Volume per atom, bulk modulus, shear modulus and formation energy for a set of crystals of space group I4_1md

Using UPET 0.3.1 with PET-OMat-S, we calculated the volume per atom, bulk modulus, shear modulus and formation energy of 10 crystals of space group I4_1md. The results are tabulated here.

\begin{tabular}{lrrrr}
\hline
crystal & volume per atom (Å³) & bulk modulus (GPa) & shear modulus (GPa) & formation energy (eV/atom) \\
\hline
NbN & 11.123 & 312.14 & 203.5 & -1.0900 \\
TiNbCN & 10.634 & 269.46 & 164.6 & -1.0696 \\
WMoC & 12.641 & 267.37 & 158.1 & -0.0147 \\
WP & 14.676 & 228.25 & 108.2 & -0.3720 \\
MoP & 14.533 & 210.41 & 112.7 & -0.6387 \\
NbP & 16.154 & 180.25 & 107.1 & -0.9835 \\
WMoSi2Ge2 & 14.493 & 180.17 & 137.7 & -0.1851 \\
NbAs & 17.873 & 160.89 & 86.4 & -0.6597 \\
B2TeS2 & 17.058 & 74.00 & 55.5 & -0.1330 \\
LaInAs & 28.509 & 43.45 & 20.9 & -0.7312 \\
\hline
\end{tabular}

Crystals with a higher shear modulus tend to have a smaller volume per atom. For NbN and TiNbCN, the trend is reversed: 203.5 GPa against 164.6 GPa in shear modulus, but 11.123 Å³ against 10.634 Å³ in volume per atom, so the volume per atom of NbN is larger. Replacing one element by its heavier group neighbour lowers shear modulus each time: NbN 203.5 GPa, NbP 107.1 GPa, NbAs 86.4 GPa. Among all entries, NbN has the highest shear modulus at 203.5 GPa, while LaInAs has the lowest at 20.9 GPa.